### Results for point defects in crystals that contain tungsten: outward shift of the neighbours and maximum atomic spin moment

Using PBE in the unnamed plane-wave code, we computed the outward shift of the neighbours and maximum atomic spin moment of 6 point defects in crystals that contain tungsten. The table summarizes these results.

| crystal | crystal structure | defect | mean outward shift of neighbours (Å) | max. spin moment of an atom (μB) |
|---|---|---|---|---|
| Ti3WO8 | Cmmm | Ti vacancy (site 1 of 2), cell of 23 atoms | 0.17 | 0.00 |
| SrWO4 | I4_1/a | Sr vacancy, cell of 23 atoms | 0.12 | 0.16 |
| WSe2 | – | W-on-Se antisite, sheet, cell of 36 atoms | 0.02 | 0.91 |
| TiVW2O8 | Immm | Ti-on-W antisite, cell of 36 atoms | 0.01 | 1.52 |
| Co3W | P6_3/mmc | Co-on-W antisite, cell of 24 atoms | −0.02 | 1.97 |
| Fe2WB3 | Amm2 | W vacancy, cell of 35 atoms | −0.09 | 1.74 |

Crystals with a larger maximum atomic spin moment tend to have a smaller outward shift of the neighbours. The trend is not strict. The Co-on-W antisite in Co3W and the W vacancy in Fe2WB3 form an exception. The Co-on-W antisite in Co3W leads in maximum atomic spin moment, with 1.97 μB against 1.74 μB. Its outward shift of the neighbours is larger nonetheless, with −0.02 Å against −0.09 Å. For the 3 crystals that contain oxygen, the outward shift of the neighbours averages 0.10 Å. For the others, it averages −0.03 Å. The outward shift of the neighbours reaches its maximum of 0.17 Å for the Ti vacancy in Ti3WO8. Its minimum, −0.09 Å, belongs to the W vacancy in Fe2WB3.